# Films that contain phosphorus: calculated ionisation energy and minimum direct gap

What follows is a table of 6 films that contain phosphorus together with their ionisation energy and minimum direct gap, each value calculated with AM05 in Quantum ESPRESSO 7.5. The structures used here were relaxed beforehand with PBE, a separate method from the one used for the properties.

| crystal | crystal structure | film | ionisation energy (eV) | minimum direct gap (eV) |
|---|---|---|---|---|
| GaBPN(11-20) | R3m | 9.6 Å | 5.02 | 0.9 |
| Al2GaAs2P(010) | Cm | 10.0 Å | 5.24 | 1.2 |
| Al5As3P2(110) | – | 10 Å, P at the surface | 5.36 | 1.2 |
| Al6As5P(10-10) | P31m | 6.0 Å | 5.44 | 1.3 |
| Al2InAs2P(100) | Imm2 | 8.2 Å | 5.24 | 1.5 |
| AlP(10-10) | wurtzite | 6.7 Å | 5.69 | 2.1 |

The highest ionisation energy in this set belongs to AlP(10-10) (5.69 eV), and the lowest ionisation energy belongs to GaBPN(11-20) (5.02 eV). As a broad tendency, the crystals with a higher ionisation energy are also the ones with a larger minimum direct gap, though not in every case. A counterexample appears with Al5As3P2(110) and Al2InAs2P(100): with 5.36 eV against 5.24 eV, Al5As3P2(110) has the higher ionisation energy, and still its minimum direct gap is smaller, at 1.2 eV compared with 1.5 eV.